## Table of density and volume per atom for crystals that contain titanium

The table below lists the density and volume per atom of 9 crystals that contain titanium, as calculated with optB86b-vdW in VASP 6.6.1. The column of mean atomic mass is given for reference and follows from the formula alone.

```json
[
  {"crystal": "TiCo (R-3m)", "mean atomic mass (u)": 53.40, "density (g/cm³)": 6.72, "volume per atom (Å³)": 13.20},
  {"crystal": "ZrTiSn2S8 (C2/m)", "mean atomic mass (u)": 52.75, "density (g/cm³)": 3.90, "volume per atom (Å³)": 22.44},
  {"crystal": "TiSiC2 (P3m1)", "mean atomic mass (u)": 24.99, "density (g/cm³)": 3.53, "volume per atom (Å³)": 11.74},
  {"crystal": "TiTa2N3 (Amm2)", "mean atomic mass (u)": 75.30, "density (g/cm³)": 11.93, "volume per atom (Å³)": 10.48},
  {"crystal": "BaTiO3 (cubic perovskite)", "mean atomic mass (u)": 46.64, "density (g/cm³)": 6.01, "volume per atom (Å³)": 12.88},
  {"crystal": "HfTiTa2Si8 (P2)", "mean atomic mass (u)": 67.74, "density (g/cm³)": 7.58, "volume per atom (Å³)": 14.84},
  {"crystal": "TiCdSeO2 (P4/mmm)", "mean atomic mass (u)": 54.25, "density (g/cm³)": 5.72, "volume per atom (Å³)": 15.76},
  {"crystal": "TiAl3 (I4/mmm)", "mean atomic mass (u)": 32.20, "density (g/cm³)": 3.41, "volume per atom (Å³)": 15.66},
  {"crystal": "TiS2 (rutile)", "mean atomic mass (u)": 37.33, "density (g/cm³)": 3.20, "volume per atom (Å³)": 19.35}
]
```

A broad positive relation between density and mean atomic mass is observed: a higher density mostly goes with a higher mean atomic mass. Compare TiSiC2 and TiS2: the density is higher for TiSiC2 (3.53 g/cm³ against 3.20 g/cm³), whereas the mean atomic mass of TiSiC2 is lower (24.99 u against 37.33 u). This does not follow the tendency. Although the atoms of TiS2 are heavier, it is the less dense of the two, because they take up more room: 19.35 Å³ per atom against 11.74 Å³ for TiSiC2. Of the crystals listed, TiTa2N3 has the highest density, 11.93 g/cm³, and TiS2 has the lowest density, 3.20 g/cm³.